Here you will find calculated values of the density of states near the Fermi level and net spin moment per atom for 10 crystals that contain iron. The calculations were done with PBEsol in FLEUR. The calculations use structures that had first been relaxed with r2SCAN. The column with the mean atomic mass is derived from the formula of each crystal rather than calculated.

```
crystal,structure,mean atomic mass (u),DOS within 0.2 eV of the Fermi level (states/eV per atom),net moment per atom (μB)
Sr2FeBiO6,Fm-3m,53.6,0.18,0.4
Sr2FeSnO6,Fm-3m,44.6,0.39,0.4
InFeCo2,Heusler,72.1,0.40,1.3
GaFe3,Cu3Au type,59.3,0.53,1.7
MnFe2CoPt2,P4/mmm,102.6,0.61,2.0
MnFeNi3Pd3,Pmmm,75.8,0.69,1.2
FeCo3Ge,Cmcm,61.1,0.82,1.4
RbFeCl3,P6_3/mmc,49.5,1.12,0.8
Fe7Co,Fm-3m,56.2,1.26,2.5
Fe7Ru,Fm-3m,61.5,1.53,2.2
```

If the table is split into the 4 crystals that contain cobalt and the rest, the mean net spin moment per atom is 1.8 μB for the first group and 1.1 μB for the second. Looking at the net spin moment per atom and the density of states near the Fermi level side by side, the two tend to rise together. Not every pair follows the trend. GaFe3, whose net spin moment per atom is larger than that of RbFeCl3 (1.7 μB versus 0.8 μB), has a density of states near the Fermi level of 0.53 states/eV per atom, which is lower than the 1.12 states/eV per atom found for RbFeCl3.